**Calculated minimum direct gaps for crystals of four elements**

For 8 crystals of four elements, minimum direct gaps were calculated with HSE06 using VASP 6.6.1. The results are tabulated below. The crystal structures were relaxed beforehand with PBEsol. Mean atomic masses are taken from the formulas, not from the calculations.

| crystal | structure | mean atomic mass (u) | minimum direct gap (eV) |
|---|---|---|---|
| Mg2SeSO8 | Amm2 | 24.0 | 5.75 |
| KTi2AlO6 | Amm2 | 25.8 | 4.80 |
| Bi4INO4 | C2/m | 104.1 | 1.04 |
| Be2Cd3Se4S | I-4m2 | 70.3 | 2.04 |
| Cs2LiGaCl6 | R-3m | 55.5 | 4.61 |
| Cs2LiInCl6 | R-3m | 60.0 | 4.91 |
| LaYSc2O6 | P3m1 | 41.4 | 5.12 |
| GaInAu2S4 | P222_1 | 88.3 | 0.60 |

The minimum direct gap and the mean atomic mass largely run against each other: a larger minimum direct gap usually comes with a lower mean atomic mass. Bi4INO4 departs from this. Its minimum direct gap is larger than that of GaInAu2S4 (1.04 eV against 0.60 eV), yet its mean atomic mass is higher (104.1 u against 88.3 u). The largest minimum direct gap is found for Mg2SeSO8 and the smallest minimum direct gap for GaInAu2S4, at 5.75 eV and 0.60 eV.